Calculated values of minimum optical phonon frequency and maximum zone-centre phonon frequency without LO shift are given for 13 crystals that contain oxygen. All calculations were carried out in UPET at the PET-OMat-S level.

```
crystal            min. optical phonon at Γ (cm⁻¹)  max. phonon at Γ, no LO shift (cm⁻¹)
MgZn3O4 (P3m1)                               75.03                                574.29
La2CrAlO6 (R-3)                              73.49                                711.07
AlFeAs2O6 (R3m)                              70.25                                755.80
CrAg6SiO8 (R3)                               29.52                                880.05
TaSbO5 (Pmc2_1)                              22.60                                956.84
BaCoSeO (Cmcm)                              -30.02                                602.15
KGdCr2O6 (P4/mmm)                           -55.49                                603.20
TiRuBi2O6 (R-3)                             -61.47                                628.54
MnPtO4 (Cmmm)                               -70.05                                643.67
Hf2WSiO8 (I-4m2)                            -90.18                                916.08
Na2CoGeO4 (P-3m1)                           -92.32                                574.63
Sr2FeTeO6 (Fm-3m)                          -140.66                                725.54
BaY2PtO5 (Immm)                            -258.72                                816.20
```

- Among the listed crystals, the minimum optical phonon frequency of MgZn3O4 is highest and that of BaY2PtO5 is lowest, with 75.03 cm⁻¹ and -258.72 cm⁻¹ respectively.
- From these values, no systematic dependence of the minimum optical phonon frequency on the maximum zone-centre phonon frequency without LO shift can be identified.
- MgZn3O4 and Na2CoGeO4 have nearly the same maximum zone-centre phonon frequency without LO shift (574.29 cm⁻¹ and 574.63 cm⁻¹), but clearly different values of the minimum optical phonon frequency (75.03 cm⁻¹ and -92.32 cm⁻¹).

It should be understood that a negative frequency in the table represents an imaginary one. Such a mode shows that the structure, as given, is not stable. The ability to make all of these crystals is not demonstrated by the calculations. Some exist only on paper.